For 13 boron interstitials, maximum shift of a host atom and defect formation energy were computed at the PET-OMat-S level with UPET, as listed below.

\begin{tabular}{lrrrr}
\hline
crystal & crystal structure & defect & max. shift of a host atom (Å) & defect formation energy (eV) \\
\hline
Ti2Ni & antifluorite & B interstitial, cell of 25 atoms & 0.157 & -0.5 \\
Sb & R-3m & B interstitial, cell of 33 atoms & 0.689 & 2.8 \\
Ti & fcc & B interstitial, cell of 28 atoms & 0.126 & -0.4 \\
YPtBi & half-Heusler & B interstitial, cell of 25 atoms & 0.027 & 3.7 \\
Ag & hcp & B interstitial, −0.75\% biaxial strain in the (0001) plane, cell of 37 atoms & 0.115 & 2.1 \\
HfGe2 & Cmcm & B interstitial, cell of 31 atoms & 0.314 & 2.4 \\
TaNbN2 & P-3m1 & B interstitial, +1.2\% biaxial strain in the (0001) plane, cell of 33 atoms & 1.529 & 4.0 \\
CoSi & P2\_13 & B interstitial, cell of 33 atoms & 0.300 & 3.0 \\
FeSi2 & P4/mmm & B interstitial, cell of 25 atoms & 0.249 & 2.7 \\
WSi2 & I4/mmm & B interstitial, cell of 28 atoms & 0.253 & 2.5 \\
CuIr & R-3m & B interstitial, cell of 33 atoms & 0.421 & 0.3 \\
Al4CuIr & I422 & B interstitial, cell of 25 atoms & 0.426 & 0.7 \\
GaBP2 & P3m1 & B interstitial, cell of 37 atoms & 0.872 & 2.2 \\
\hline
\end{tabular}

The defect formation energy ranges from -0.5 eV for the B interstitial in Ti2Ni to 4.0 eV for the B interstitial in TaNbN2. In this set, defect formation energy shows no clear dependence on maximum shift of a host atom.

These are neutral defects, and their energies use the pure elements as the source and sink of atoms.